Calculations with RPBE in VASP provided the band gap, formation energy and density of 16 crystals that contain oxygen, which are presented in the following table. It is known that RPBE slightly overestimates volumes and, accordingly, underestimates densities.

```
crystal     structure  band gap (eV)  formation energy (eV/atom)  density (g/cm³)
CdCu2O3          P3m1          0.000                     -0.4557             5.74
HfRuSn2O6      P4/mmm          0.000                     -1.4646             7.49
LaScAl2O6         R32          3.718                     -2.9963             5.14
LaYAl2O6       P4/mmm          3.172                     -3.0438             5.76
WO2            rutile          0.000                     -1.6667            10.45
Ti2N2O         Cmc2_1          2.028                     -1.7233             2.72
Al2O3             R3m          3.960                     -2.7356             3.57
ZrHfSiGeO8      I-4m2          4.402                     -2.6637             5.82
ScVSi2O8        I-4m2          0.953                     -2.3984             3.71
LaAl2BiO6         R32          2.663                     -2.4873             7.26
MgO2           rutile          0.000                     -0.7481             2.55
BaSrHf2O6        Pmm2          3.657                     -3.1914             7.59
Zn2CdO3          P3m1          0.160                     -1.1400             5.62
ZrHfPb2O6         R3m          3.165                     -2.3934             8.50
AlFe2BiO6          R3          0.636                     -1.4563             6.34
YVSi2O8         I-4m2          0.746                     -2.3970             3.99
```

For most pairs of crystals in the table, the one with the larger band gap has the lower formation energy. One departure from the trend concerns ZrHfSiGeO8 and LaYAl2O6. With 4.402 eV against 3.172 eV, ZrHfSiGeO8 has the larger band gap, but its formation energy (-2.6637 eV/atom) is higher than that of LaYAl2O6 (-3.0438 eV/atom). Another departure is seen for Zn2CdO3 relative to WO2, where a larger band gap of 0.160 eV, against 0.000 eV, is accompanied by a formation energy that is higher (-1.1400 eV/atom as opposed to -1.6667 eV/atom for WO2). Taking separately the 3 crystals that contain lanthanum, one finds a mean band gap of 3.184 eV for them and of 1.516 eV for the rest.